## Crystals of space group Cmmm that contain niobium: density of states near the Fermi level and Fermi velocity

For 9 crystals of space group Cmmm that contain niobium, the table gives the density of states near the Fermi level and Fermi velocity that r2SCAN calculations in VASP yield. The crystal structures come from an earlier relaxation with PBEsol. The formula alone fixes the mean atomic mass, so this column does not depend on the calculations.

```
crystal	mean atomic mass (u)	DOS within 0.2 eV of the Fermi level (states/eV per atom)	mean Fermi velocity (×10⁵ m/s)
TiNbGe2	71.5	0.466	4.5
NbMo	94.4	0.572	8.3
NbW	138.4	0.585	7.8
Nb2WMo	116.4	0.597	7.0
NbFe	74.4	0.675	5.5
NbCr	72.5	0.743	5.9
NbMn	73.9	1.066	4.6
TaNb	136.9	1.304	5.7
TiNb	70.4	1.538	3.9
```

The lowest Fermi velocity belongs to TiNb (3.9 ×10⁵ m/s), the highest Fermi velocity to NbMo (8.3 ×10⁵ m/s). As a rule, the mean atomic mass is higher where the Fermi velocity is higher. NbMo runs against this tendency: its Fermi velocity is higher than that of TaNb (8.3 ×10⁵ m/s against 5.7 ×10⁵ m/s), yet its mean atomic mass is lower (94.4 u against 136.9 u). The comparison of NbCr with NbFe shows the same kind of departure. With 5.9 ×10⁵ m/s against 5.5 ×10⁵ m/s, NbCr has the higher Fermi velocity, but its mean atomic mass of 72.5 u is lower than that of NbFe, which is 74.4 u. When one element moves down its group and the rest stays the same, the Fermi velocity changes direction along the way: NbCr 5.9 ×10⁵ m/s, NbMo 8.3 ×10⁵ m/s, NbW 7.8 ×10⁵ m/s.